Crystals of space group C2 compared by shear modulus and volume per atom

For 6 crystals of space group C2, the shear modulus and volume per atom were computed at the PET-OMat-S level with UPET. The table gives the results.

\begin{tabular}{lrr}
\hline
crystal & shear modulus (GPa) & volume per atom (Å³) \\
\hline
TaNb3N4 & 218.13 & 11.1 \\
Ta3Si4Ge2 & 116.50 & 15.3 \\
TiNbSi2Ge2 & 98.10 & 15.4 \\
Al2Ga3In3P8 & 40.30 & 22.8 \\
Mg2WMoO8 & 32.00 & 13.4 \\
CoCu2SnTe4 & 16.03 & 28.2 \\
\hline
\end{tabular}

No crystal in the table exceeds the shear modulus of TaNb3N4, and none falls below that of CoCu2SnTe4. The table shows a tendency for the shear modulus to drop as the volume per atom rises. An exception appears between TiNbSi2Ge2 (volume per atom 15.4 Å³, shear modulus 98.10 GPa) and Mg2WMoO8 (volume per atom 13.4 Å³, shear modulus 32.00 GPa). The volume per atom is larger for TiNbSi2Ge2, but its shear modulus is higher.